We calculate the lattice parameter c, effective hole mass and elastic constant C44 of 9 crystals of space group I-42m with PBE, using VASP 6.6.1, and collect the results in the table below.

| crystal | c (Å) | hole mass (mₑ) | C44 (GPa) |
|---|---|---|---|
| Si7C | 10.29 | 0.289 | 92 |
| Si7Ge | 11.00 | 0.204 | 73 |
| Si7Sn | 11.20 | 0.199 | 66 |
| Al4As3P | 11.35 | 0.257 | 53 |
| Zr2GeSnO8 | 10.60 | 2.162 | 35 |
| Mg2ZnCdS4 | 11.27 | 0.508 | 31 |
| KLi2PS4 | 8.27 | 2.363 | 17 |
| Li3PSe4 | 10.57 | 1.035 | 16 |
| KNa2PS4 | 8.23 | 1.748 | 11 |

Sorting by effective hole mass, we find that the elastic constant C44 mostly falls as the effective hole mass rises. A case that does not fit is the comparison of Si7C (effective hole mass 0.289 mₑ, elastic constant C44 92 GPa) with Si7Sn (effective hole mass 0.199 mₑ, elastic constant C44 66 GPa), where the larger effective hole mass is accompanied by a higher elastic constant C44. Zr2GeSnO8 and Li3PSe4 contradict the tendency too. The effective hole mass is 2.162 mₑ for Zr2GeSnO8 and 1.035 mₑ for Li3PSe4, so Zr2GeSnO8 has the larger effective hole mass, yet the elastic constant C44 of Zr2GeSnO8, at 35 GPa, is higher than the value of 16 GPa for Li3PSe4. For the 3 crystals that contain silicon, the mean elastic constant C44 is 77 GPa, compared with 27 GPa for the rest.